**Computed minimum optical phonon frequency, mean nearest-neighbour distance and lattice parameter c for crystals of the CdI2 type**

Calculations with rVV10, carried out in the unnamed code, provide the minimum optical phonon frequency, mean nearest-neighbour distance and lattice parameter c of the 16 crystals of the CdI2 type listed below.

<table>
<tr><th>crystal</th><th>min. optical phonon at Γ (cm⁻¹)</th><th>mean nearest-neighbour distance (Å)</th><th>c (Å)</th></tr>
<tr><td>SiO2</td><td>525</td><td>1.814</td><td>4.5560</td></tr>
<tr><td>GeO2</td><td>378</td><td>1.954</td><td>4.5593</td></tr>
<tr><td>SnO2</td><td>372</td><td>2.135</td><td>4.4819</td></tr>
<tr><td>TaO2</td><td>305</td><td>2.096</td><td>4.6700</td></tr>
<tr><td>HfO2</td><td>262</td><td>2.124</td><td>4.5718</td></tr>
<tr><td>SiS2</td><td>222</td><td>2.336</td><td>5.8408</td></tr>
<tr><td>CoCl2</td><td>154</td><td>2.455</td><td>5.6432</td></tr>
<tr><td>PtSe2</td><td>151</td><td>2.572</td><td>5.1497</td></tr>
<tr><td>HfS2</td><td>136</td><td>2.569</td><td>5.8502</td></tr>
<tr><td>SiSe2</td><td>121</td><td>2.511</td><td>6.1345</td></tr>
<tr><td>SnSe2</td><td>118</td><td>2.785</td><td>6.0453</td></tr>
<tr><td>IrTe2</td><td>111</td><td>2.709</td><td>5.5678</td></tr>
<tr><td>ZrTe2</td><td>97</td><td>2.937</td><td>6.7358</td></tr>
<tr><td>TiTe2</td><td>95</td><td>2.801</td><td>6.6213</td></tr>
<tr><td>SiTe2</td><td>77</td><td>2.769</td><td>6.7443</td></tr>
<tr><td>MgI2</td><td>63</td><td>2.953</td><td>6.8144</td></tr>
</table>

Of the crystals in the table, MgI2 has the largest mean nearest-neighbour distance, at 2.953 Å, and SiO2 has the smallest, at 1.814 Å. In general, crystals with a higher minimum optical phonon frequency have a smaller mean nearest-neighbour distance, although the relation is not strict.

The tendency is not followed by PtSe2 and SiSe2. Here PtSe2 has the higher minimum optical phonon frequency, 151 cm⁻¹ compared with 121 cm⁻¹, while its mean nearest-neighbour distance of 2.572 Å is larger than the value of 2.511 Å for SiSe2. Substituting one element by its heavier group neighbours increases the mean nearest-neighbour distance step by step (SiO2 1.814 Å, GeO2 1.954 Å, SnO2 2.135 Å).